**Densities of states near the Fermi level of crystals of space group P6_3/mmc**

FLEUR MaX-R8.1 calculations at the LDA level supplied the densities of states near the Fermi level of the 13 crystals of space group P6_3/mmc collected here. The structures themselves come from an earlier relaxation with PBEsol. One column stands apart: the mean atomic mass follows from the composition, not from the calculations.

```
crystal  mean atomic mass (u)  DOS within 0.2 eV of the Fermi level (states/eV per atom)
Ti3Pb                      88                                                        1.1
CsCuCl3                    61                                                        1.1
Re2Si                     134                                                        1.0
MnCoGe                     62                                                        0.9
Fe3Sn                      72                                                        0.8
CoSiGe                     53                                                        0.6
CdCuSi                     68                                                        0.4
Ti2GaC                     44                                                        0.3
Cu3Sn                      77                                                        0.3
Hf2InC                    121                                                        0.2
ReB2                       69                                                        0.2
AlP                        29                                                        0.2
AuSiB                      79                                                        0.2
```

In this table, density of states near the Fermi level and mean atomic mass show no clear relation.